### Densities of states near the Fermi level for a set of crystals of space group P2_1/m

vdW-DF-cx calculations in SIESTA 5.4.2 gave the densities of states near the Fermi level listed here for 6 crystals of space group P2_1/m. All structures had been relaxed with PBEsol first. The column of mean atomic mass is taken from the formula alone.

```
crystal  DOS within 0.2 eV of the Fermi level (states/eV per atom)  mean atomic mass (u)
HfVSi2                                                       0.579                  71.4
HfTaSi2                                                      0.408                 103.9
NiPdGe2                                                      0.347                  77.6
TiPdSi2                                                      0.328                  52.6
PdPtSi2                                                      0.248                  89.4
ZrHfSi2                                                      0.236                  81.5
```

Sorting by mean atomic mass gives no clear order in density of states near the Fermi level. The density of states near the Fermi level is highest for HfVSi2, at 0.579 states/eV per atom, and lowest for ZrHfSi2, at 0.236 states/eV per atom.